Distance to the site's neighbours, density of states near the Fermi level and maximum atomic spin moment of point defects in crystals that contain iron

The table below lists distance to the site's neighbours, density of states near the Fermi level and maximum atomic spin moment for 13 point defects in crystals that contain iron. All values were calculated with PBEsol in VASP.

```
crystal     crystal structure                      defect  mean distance to neighbours (Å)  DOS within 0.4 eV of the Fermi level (states/eV per atom)  max. spin moment of an atom (μB)
Fe2CoPt                 P-6m2                    11.1% Al                             2.63                                                       1.16                              2.65
Fe3Co4Ni5                Pmm2                    12.5% Au                             2.55                                                       0.86                              2.81
InFe2Sb                 P-6m2                     16.7% P                             2.59                                                       0.82                              2.31
Ca2MnFeSi2              P-4m2  Co-doped, cell of 24 atoms                             2.30                                                       0.70                              2.06
ZrFe2             cubic Laves                      25% Ta                             2.86                                                       1.05                              1.66
Fe3Co4                   I4mm                       5% Pd                             2.52                                                       0.94                              2.65
FeCoNiPt                 Pmmm                      25% Zn                             2.61                                                       0.80                              2.85
Sc2FeSO3                P-6m2   P-doped, cell of 28 atoms                             2.64                                                       0.36                              3.43
VFeRu2                Heusler                    12.5% Ta                             2.62                                                       0.94                              2.94
Fe2Ni5Pt                 Cmmm                      25% Ru                             2.55                                                       1.10                              2.97
ZnFe2Co                P4/mmm                      25% Cr                             2.52                                                       1.14                              2.43
BaFe2PbO6              P4/mmm                     8.33% F                             2.17                                                       0.30                              2.85
Fe                        bcc  Ni-doped, cell of 32 atoms                             2.43                                                       0.97                              2.20
```

Density of states near the Fermi level and maximum atomic spin moment don't seem to be related here in any clear way.